Listed here are 8 crystals with the cubic perovskite structure together with their density and lattice parameter a, which were computed with PET-MAD-S 1.6+D3(BJ) using UPET 0.3.1. The column of mean atomic masses is taken from the formulas and does not come from the calculations.

```
crystal  mean atomic mass (u)  density (g/cm³)  a (Å)
NaMgF3                   20.9            2.990   3.87
NaCdF3                   38.5            3.937   4.33
KCdF3                    41.7            4.175   4.36
RbCdF3                   51.0            4.996   4.39
CsCdF3                   60.5            5.673   4.46
CsSnCl3                  71.6            3.503   5.54
CsPbCl3                  89.3            4.125   5.64
CsSnBr3                  98.3            4.207   5.79
```

Among the entries, CsSnBr3 has the largest lattice parameter a at 5.79 Å, while NaMgF3 has the smallest, at 3.87 Å. Every crystal holds the same place whether the table is ordered by mean atomic mass or by lattice parameter a.

Taken separately, the 5 crystals that contain fluorine average 4.28 Å in lattice parameter a, and the rest average 5.66 Å. In the series NaCdF3 4.33 Å, KCdF3 4.36 Å, RbCdF3 4.39 Å, CsCdF3 4.46 Å, each step down the group brings an increase in the lattice parameter a.